We calculated the band gaps of 6 crystals that contain caesium with PBEsol in CP2K. The results are collected in the table. The structures used here had been relaxed with PBE in a previous step. Mean atomic masses are obtained from the chemical formula, not from the calculations.

```
crystal             mean atomic mass (u)  band gap (eV)
CsW2N6 (Fd-3m)                      65.0            0.0
Cs2MnTlF6 (Fm-3m)                   63.9            0.0
CsLaZr2O6 (Amm2)                    55.0            3.0
CsLaZrHfO6 (Amm2)                   63.8            3.0
Cs2LiYCl6 (Fm-3m)                   57.4            4.8
CsMgCl3 (P6_3/mmc)                  52.7            4.9
```

With nearly equal mean atomic mass, 63.9 u for Cs2MnTlF6 and 63.8 u for CsLaZrHfO6, the two crystals still differ clearly in band gap, 0.0 eV compared with 3.0 eV. The mean atomic mass and the band gap tend to run in opposite directions: a higher mean atomic mass usually comes with a smaller band gap. Cs2LiYCl6 does not follow this tendency: its mean atomic mass is higher than that of CsLaZr2O6 (57.4 u compared with 55.0 u), yet its band gap is larger (4.8 eV compared with 3.0 eV).